### Calculated transverse speed of sound and elastic constant C11 of crystals that contain niobium

Below are transverse speed of sound and elastic constant C11 for 15 crystals that contain niobium, as obtained from calculations with PET-OMat-S in UPET 0.3.1.

| crystal | structure | transverse speed of sound (km/s) | C11 (GPa) |
|---|---|---|---|
| ScNbMnCo | P4mm | 2.92 | 269.5 |
| TaNbCo9W | R3m | 3.21 | 401.6 |
| NbVSi2 | R-3m | 3.05 | 226.1 |
| Ti2NbN3 | P-3m1 | 4.55 | 431.4 |
| NbGaRhRu | P4mm | 2.35 | 260.4 |
| TiTaNb2N4 | P4mm | 3.58 | 473.2 |
| HfNb2CrC4 | R3m | 4.19 | 450.8 |
| Nb15In | Pm-3m | 1.50 | 218.5 |
| Ti3TaNb4Ru8 | P4mm | 2.76 | 338.2 |
| NbPbO3 | cubic perovskite | 2.70 | 315.1 |
| NbCrW2P2 | P4mm | 3.32 | 362.0 |
| Ta4NbC4 | I4/m | 3.53 | 505.2 |
| Sr2NbAlO6 | P4/mmm | 4.49 | 321.6 |
| HfNb2O6 | P4_2/mnm | 3.76 | 304.4 |
| Nb5VN6 | P-6m2 | 4.48 | 534.0 |

The transverse speed of sound ranges from 1.50 km/s for Nb15In to 4.55 km/s for Ti2NbN3. The data show a tendency for transverse speed of sound to increase with elastic constant C11: entries with a higher elastic constant C11 mostly have a higher transverse speed of sound. Compared with Sr2NbAlO6, Ta4NbC4 has a higher elastic constant C11 (505.2 GPa against 321.6 GPa) but a lower transverse speed of sound (3.53 km/s against 4.49 km/s), contrary to the tendency. Of the crystals listed, 3 contain nitrogen. Their mean transverse speed of sound is 4.20 km/s, against 3.15 km/s for the others.